Calculated product of resistivity and mean free path, phonon-limited resistivity at 300 K, minimum optical phonon frequency and Debye temperature for crystals of space group Pmm2

For 14 crystals of space group Pmm2, the product of resistivity and mean free path, phonon-limited resistivity at 300 K, minimum optical phonon frequency and Debye temperature were calculated with PBEsol using the unnamed code, and the results are given below.

| crystal | resistivity × mean free path (×10⁻¹⁶ Ω m²) | resistivity from phonons at 300 K (μΩ cm) | min. optical phonon at Γ (cm⁻¹) | elastic Debye temperature (K) |
|---|---|---|---|---|
| TiNbN2 | 10.76 | 25 | 223.08 | 792.92 |
| NbMoN2 | 10.58 | 18 | 202.82 | 742.03 |
| VWC2 | 7.52 | 28 | 211.43 | 664.04 |
| TaMoN2 | 11.10 | 20 | 175.70 | 620.86 |
| HfNbN2 | 11.29 | 28 | 163.65 | 598.11 |
| Mo2SiC | 12.05 | 29 | 134.10 | 507.39 |
| AlCuRh2 | 9.34 | 10 | 111.56 | 438.60 |
| NiPtMo2 | 8.89 | 20 | 113.41 | 427.33 |
| Ni2SiGe | 12.62 | 10 | 142.18 | 422.55 |
| AgPtMo2 | 12.38 | 22 | 89.25 | 367.02 |
| AgIrW2 | 9.98 | 29 | 87.25 | 361.05 |
| CuPtMo2 | 11.81 | 21 | 91.40 | 351.99 |
| Al2CuAg | 13.47 | 9 | 92.85 | 344.77 |
| AgPtW2 | 13.16 | 21 | 65.02 | 318.69 |

The minimum optical phonon frequency and the Debye temperature tend to rise together: a higher minimum optical phonon frequency usually goes with a higher Debye temperature. An exception is Ni2SiGe, whose minimum optical phonon frequency of 142.18 cm⁻¹ is higher than that of AlCuRh2 (111.56 cm⁻¹), while its Debye temperature, 422.55 K, is lower than that of AlCuRh2, 438.60 K. The tendency also fails for Al2CuAg and AgPtMo2. Although Al2CuAg has the higher minimum optical phonon frequency, 92.85 cm⁻¹ against 89.25 cm⁻¹ for AgPtMo2, its Debye temperature of 344.77 K is lower than that of AgPtMo2, which is 367.02 K.